Maximum atomic spin moment and density of states near the Fermi level of point defects in crystals that contain vanadium

The maximum atomic spin moment and density of states near the Fermi level of 13 point defects in crystals that contain vanadium are given below. Each value is a calculated result. The calculations used r2SCAN in VASP 6.6.1. The crystal structures were relaxed beforehand with PBE.

| crystal | crystal structure | defect | max. spin moment of an atom (μB) | DOS within 0.4 eV of the Fermi level (states/eV per atom) |
|---|---|---|---|---|
| Ti2VCN2 | P-3m1 | Bi-doped, cell of 24 atoms | 1.708 | 0.368 |
| VCo2Sn | Heusler | Pb-doped, cell of 32 atoms | 1.196 | 0.610 |
| Zr2VN3 | P-3m1 | 25% Ti | 1.493 | 0.523 |
| HfVH4 | R-3m | Hf-on-V antisite, cell of 24 atoms | 1.721 | 0.287 |
| ScV2BrN2 | P-6m2 | Se-doped, cell of 24 atoms | 1.375 | 0.646 |
| TiVSi4 | P2_1/m | Cr-doped, cell of 24 atoms | 2.249 | 0.375 |
| HfV2MoO8 | Cmmm | Ni-doped, cell of 24 atoms | 1.625 | 0.324 |
| VNiSi | P-62m | 16.7% Sb | 1.444 | 0.638 |
| VSi3C4 | P3m1 | C vacancy (site 2 of 4), cell of 31 atoms | 1.581 | 0.171 |
| TaNbVN3 | P3m1 | 16.7% O | 0.677 | 0.227 |
| VPt3 | Cu3Au type | H interstitial, cell of 33 atoms | 1.777 | 0.835 |
| VWC2 | Pmm2 | 25% B | 0.610 | 0.590 |
| Ti4VCN4 | R3m | 25% O | 1.984 | 0.443 |

The density of states near the Fermi level and the maximum atomic spin moment seem unrelated in this set. The largest maximum atomic spin moment belongs to Cr-doped TiVSi4, with 2.249 μB. The smallest belongs to VWC2 with 25% B, with 0.610 μB. Split the table by whether the crystals contain titanium. The 3 that do have a mean maximum atomic spin moment of 1.980 μB. The rest have 1.350 μB.